## Calculated shear modulus, transverse speed of sound and birefringence for crystals that contain hydrogen

The values below were calculated, not measured. They cover shear modulus, transverse speed of sound and birefringence for 6 crystals that contain hydrogen and were obtained with PBEsol in the unnamed plane-wave code.

```
crystal   structure  shear modulus (GPa)  transverse speed of sound (km/s)  birefringence, extraordinary less ordinary index
La2HSeSF      P-6m2                50.34                             2.903                                            −0.003
La2HSe2F      P-6m2                49.25                             2.776                                             0.022
La2HSeSF       P3m1                50.31                             2.902                                            −0.003
La2HS2F       P-6m2                51.74                             3.064                                            −0.022
CsRb3H4       Pm-3m                 8.49                             1.688                                             0.000
Cs3RbH4       Pm-3m                 7.73                             1.504                                             0.000
```

A tendency showed between birefringence and shear modulus: as one rose, the other mostly fell. La2HSe2F and Cs3RbH4 did not fit the tendency. La2HSe2F had the higher birefringence, 0.022 against 0.000, and still the higher shear modulus, 49.25 GPa against 7.73 GPa. A mean birefringence of -0.009 was found for the 3 crystals that contain sulfur, and of 0.007 for the others.